### Table of lattice parameter a and band gap for crystals of space group P3m1 that contain oxygen

For 9 crystals of space group P3m1 that contain oxygen, the lattice parameter a and band gap were calculated with vdW-DF-C09 using SIESTA 5.4.2, and the results are collected below. The mean atomic mass is not a calculated result but follows from the chemical formula.

| crystal | a (Å) | mean atomic mass (u) | band gap (eV) |
|---|---|---|---|
| ZnHgO2 | 3.3421 | 74 | 0.0 |
| LaYO3 | 3.7892 | 55 | 4.0 |
| ZnCdO2 | 3.3976 | 52 | 0.0 |
| Zn5CdO6 | 3.2840 | 45 | 0.2 |
| ZnGeO2 | 3.2593 | 43 | 0.7 |
| Zn5CuO6 | 3.2325 | 41 | 0.0 |
| Zn2CuO3 | 3.2061 | 40 | 0.0 |
| MgZn5O6 | 3.2526 | 37 | 1.2 |
| MgZn2O3 | 3.2381 | 34 | 1.4 |

The lattice parameter a is usually larger where the mean atomic mass is higher. The trend does not hold for Zn5CuO6 and MgZn5O6, among others: Zn5CuO6 has the higher mean atomic mass of the two (41 u against 37 u) but a smaller lattice parameter a (3.2325 Å against 3.2526 Å).